This entry collects band gaps of 18 crystals that contain chlorine. We calculated everything with WC, using GPAW. All geometries had been relaxed with PBEsol before this step. For the mean atomic mass, the formula is all we need, so it isn't a result of the calculations.

```
crystal         structure  mean atomic mass (u)  band gap (eV)
CaSnPbCl6            P312                    64            2.9
Cd2AsCl              P3m1                    84            0.0
Cs2PtCl6            Fm-3m                    75            2.0
Cs2GaAgCl6         P4/mmm                    66            0.0
LuCl3              P6_3/m                    70            3.8
CsKInAgCl6          F-43m                    61            0.7
Ag6HgCl8            Fm-3m                    75            0.8
BaPbIClF2              Pm                    91            3.3
Cs2PbCl6            Fm-3m                    76            1.4
Cs3RbIBrCl2        P4/mmm                    95            4.3
MgAg6Cl8            Fm-3m                    64            1.0
MgCdAsCl             P3m1                    62            0.0
Cs2TlAgCl6         P4/mmm                    79            0.0
Ba2SrPbI2Cl2F4         Pm                    81            3.8
NaCl            rock salt                    29            5.0
ScCl3              P6_3/m                    38            3.1
BaSrIClF2              Pm                    71            4.3
K2BrCl               C2/m                    48            4.6
```

Mean atomic mass and band gap look unrelated in this set, at least as far as we can tell from the table. Among the crystals, 5 contain silver. Their mean band gap is 0.5 eV, against 3.0 eV for the remaining ones.

These results don't settle whether each crystal can be made. Some of them exist only on paper.